Calculations with PET-OMAD-S, run in UPET 0.3.1, provide the bulk modulus, heat capacity at 300 K and Young's modulus of the 17 crystals that contain lanthanum in the table below.

```
crystal             bulk modulus (GPa)  isobaric heat capacity at 300 K (J/(K·mol of atoms))  Young's modulus (GPa)
LaSnPb2 (P4/mmm)                 48.13                                                  25.9                     31
LaYSn6 (Fm-3m)                   57.73                                                  25.3                     39
LaSn2Pb (P4/mmm)                 53.52                                                  25.1                     41
La4SbP3 (Pm-3m)                  75.88                                                  24.7                     48
La4P3Se (Pm-3m)                  63.53                                                  24.9                     57
La2PSe (P4/mmm)                  67.70                                                  24.7                     60
LaY3Se4 (Pm-3m)                  82.34                                                  24.7                     69
LaIn3 (Cu3Au type)               58.13                                                  25.5                     71
LaAuSb2 (P4/nmm)                 68.56                                                  25.2                     78
LaYS2 (P4/mmm)                   95.62                                                  23.4                     90
LaY3S4 (Pm-3m)                   93.03                                                  23.5                     94
LaNbO4 (C2/c)                   116.92                                                  20.1                     95
LaYV2O8 (I-4m2)                 113.67                                                  19.1                    116
LaNi2B2C (I4/mmm)               161.56                                                  20.1                    141
RbLaO2 (R-3m)                    88.64                                                  23.2                    147
LaNi2Si2 (I4/mmm)               118.02                                                  23.2                    150
LaCu2Si2 (Fmmm)                 105.60                                                  23.4                    159
```

When we move to crystals whose heat capacity at 300 K is higher, the bulk modulus mostly becomes lower. The tendency does not hold for LaIn3 and LaSn2Pb. Although LaIn3 has a higher heat capacity at 300 K (25.5 J/(K·mol of atoms) against 25.1 J/(K·mol of atoms)), its bulk modulus is higher than that of LaSn2Pb (58.13 GPa against 53.52 GPa). The heat capacity at 300 K ranges from 19.1 J/(K·mol of atoms) for LaYV2O8 to 25.9 J/(K·mol of atoms) for LaSnPb2.